Crystals of space group Pbcm that contain nitrogen: lattice parameter a, lattice parameter b and minimum direct gap

Here are 8 crystals of space group Pbcm that contain nitrogen with their lattice parameter a, lattice parameter b and minimum direct gap. These values come from PBEsol calculations run in VASP.

```
crystal	a (Å)	b (Å)	minimum direct gap (eV)
NaCSN	7.4089	5.6478	4.129
RbCSN	6.7990	6.7685	4.066
KTeCN	7.3163	6.8564	2.700
CsCSN	6.9911	7.0027	4.002
RbC2N3	8.5576	6.5369	4.572
KSeCN	6.8850	6.6975	3.648
KCSN	6.6608	6.5699	4.003
KCNO	6.0178	6.0775	4.717
```

The largest lattice parameter b in the table belongs to CsCSN (7.0027 Å). The smallest belongs to NaCSN (5.6478 Å). On the whole, minimum direct gap and lattice parameter b move in opposite directions here. Where the minimum direct gap is larger, the lattice parameter b is usually smaller.

For RbCSN and KSeCN, the minimum direct gap is 4.066 eV and 3.648 eV, and the lattice parameter b is 6.7685 Å and 6.6975 Å. Here the crystal with the larger minimum direct gap has the larger lattice parameter b, against the tendency. The series NaCSN 5.6478 Å, KCSN 6.5699 Å, RbCSN 6.7685 Å, CsCSN 7.0027 Å swaps a single element for the next one down its group, and the lattice parameter b increases every time.